# Calculated maximum gap near the Fermi level, maximum atomic spin moment, change in volume per atom and distance to the site's neighbours of point defects in crystals that contain gallium

For 10 point defects in crystals that contain gallium, the maximum gap near the Fermi level, maximum atomic spin moment, change in volume per atom and distance to the site's neighbours given below were calculated with HSE06 using the unnamed code.

```
crystal,crystal structure,defect,max. gap near the Fermi level (eV),max. spin moment of an atom (μB),change in volume (%),mean distance to neighbours (Å)
AlGaPN,Pmn2_1,12.5% Mn,0.441,3.741,-0.40,2.0180
Ga2O3,C2/m,"Cu-doped, cell of 30 atoms",1.779,1.050,0.06,1.8612
NbGaO4,P2/c,"Mo-doped, cell of 48 atoms",2.242,0.568,-0.13,1.9685
GaCuSe2,I-42d,10% Pt,0.991,0.511,0.53,2.4926
LaGaO3,R-3c,16.7% P,1.009,0.503,27.40,2.5375
GaN,zinc blende,"Se-doped, cell of 32 atoms",1.363,0.438,2.29,2.1915
Ga2Te3,I4_1md,"Sb-doped, cell of 30 atoms",0.885,0.383,-0.07,2.6421
GaAgSe2,I-42d,"P-doped, cell of 32 atoms",0.738,0.329,-0.98,2.3959
Ga2TeSe2,I4_1md,"Ge-doped, cell of 40 atoms",0.927,0.206,0.44,2.6101
LaGaSe2O,Pca2_1,"Ge-doped, cell of 40 atoms",1.007,0.174,0.15,2.5145
```

Crystals with a larger distance to the site's neighbours generally have a smaller maximum atomic spin moment. One departure from the trend concerns LaGaO3 with 16.7% P and P-doped GaAgSe2. The distance to the site's neighbours is 2.5375 Å for LaGaO3 with 16.7% P and 2.3959 Å for P-doped GaAgSe2, while the maximum atomic spin moment is 0.503 μB and 0.329 μB respectively, so the maximum atomic spin moment of LaGaO3 with 16.7% P is larger. The maximum atomic spin moment ranges from 0.174 μB for Ge-doped LaGaSe2O to 3.741 μB for AlGaPN with 12.5% Mn.